The following table collects calculated values of the refractive index, birefringence, band gap and formation energy for 6 crystals that contain chlorine. Each value was obtained with PBE, as implemented in VASP 6.6.1.

```
crystal               long-wavelength refractive index  birefringence, extraordinary less ordinary index  band gap (eV)  formation energy (eV/atom)
LiAg3Cl4 (P-43m)                                  1.83                                              0.00            2.0                      −0.816
YTl2AuCl6 (Fm-3m)                                 1.99                                              0.00            2.1                      −1.286
KNaCl2 (R-3m)                                     1.55                                              0.00            5.0                      −1.889
NaLiCl2 (R-3m)                                    1.64                                              0.00            5.4                      −1.822
Ba3SrCl4F4 (I4mm)                                 1.71                                             −0.01            5.5                      −3.285
Cs2Ca2Br5Cl (I4/mmm)                              1.71                                             −0.01            4.4                      −2.115
```

The formation energy ranges from −3.285 eV/atom for Ba3SrCl4F4 to −0.816 eV/atom for LiAg3Cl4. A higher birefringence usually goes together with a higher formation energy in this table.

PBE usually gives band gaps that are smaller than those measured.